I ran PBEsol calculations in Quantum ESPRESSO for 10 crystals of space group P3m1 that contain antimony, and the table collects the resulting minimum direct gap, density and lattice parameter a. I include the mean atomic mass for reference. It depends only on the formula.

<table>
<tr><th>crystal</th><th>minimum direct gap (eV)</th><th>mean atomic mass (u)</th><th>density (g/cm³)</th><th>a (Å)</th></tr>
<tr><td>GaSb3N4</td><td>0.67</td><td>61</td><td>5.652</td><td>3.239</td></tr>
<tr><td>B2SbP</td><td>1.19</td><td>44</td><td>4.961</td><td>3.433</td></tr>
<tr><td>B3SbAs2</td><td>1.54</td><td>51</td><td>5.614</td><td>3.485</td></tr>
<tr><td>Al2GaSbP2</td><td>0.57</td><td>51</td><td>3.716</td><td>4.012</td></tr>
<tr><td>Al4SbAs3</td><td>0.57</td><td>57</td><td>3.872</td><td>4.088</td></tr>
<tr><td>Al4Sb3As</td><td>0.27</td><td>69</td><td>4.134</td><td>4.258</td></tr>
<tr><td>AlGa2Sb3</td><td>0.26</td><td>89</td><td>5.133</td><td>4.330</td></tr>
<tr><td>Al2InSb2As</td><td>0.25</td><td>81</td><td>4.693</td><td>4.337</td></tr>
<tr><td>Al4GaInSb6</td><td>0.25</td><td>85</td><td>4.741</td><td>4.390</td></tr>
<tr><td>Ca2SbI</td><td>1.88</td><td>82</td><td>3.634</td><td>4.647</td></tr>
</table>

I see a general tendency for the lattice parameter a to be larger when the mean atomic mass is higher. It is a tendency, not a law. The rule does not hold for GaSb3N4 compared with Al2GaSbP2. Its mean atomic mass is higher (61 u versus 51 u), but its lattice parameter a is smaller (3.239 Å versus 4.012 Å). AlGa2Sb3 and Ca2SbI also go against the trend. With 89 u, the mean atomic mass of AlGa2Sb3 is higher than the 82 u of Ca2SbI, but its lattice parameter a is smaller, at 4.330 Å compared with 4.647 Å.